# Calculated distance to the site's neighbours, change in volume per atom and density of states near the Fermi level of point defects in crystals that contain oxygen

The table lists the distance to the site's neighbours, change in volume per atom and density of states near the Fermi level of 10 point defects in crystals that contain oxygen, as calculated with r2SCAN in VASP.

```
crystal    crystal structure                      defect  mean distance to neighbours (Å)  change in volume (%)  DOS within 0.4 eV of the Fermi level (states/eV per atom)
CrO2                P4_2/mnm  Ga-doped, cell of 24 atoms                             1.95                   0.5                                                        0.3
FeCo2O4                 Imma                      25% Mn                             2.00                   2.2                                                        0.2
KNb4O5F               P4/mmm                       20% B                             2.11                   2.9                                                        0.4
Sr2HfRuO6               C2/m                     16.7% N                             2.01                   1.4                                                        0.2
TiNbPb2O6               Pmm2                     16.7% N                             2.28                   6.9                                                        0.0
VO2                 P4_2/mnm                       25% W                             1.93                   6.3                                                        0.4
TiO                    Pm-3m   N-doped, cell of 24 atoms                             1.99                   0.3                                                        0.7
Ba2ZrTaO6             P4/mmm  Sr-doped, cell of 30 atoms                             2.90                  -0.7                                                        0.2
Ba2CoWO6               Fm-3m  Sb-doped, cell of 40 atoms                             2.17                   4.5                                                        0.2
ZnCuO2                   R3m                      25% In                             2.06                   4.9                                                        0.5
```

No clear relation between the change in volume per atom and the density of states near the Fermi level is seen in this table.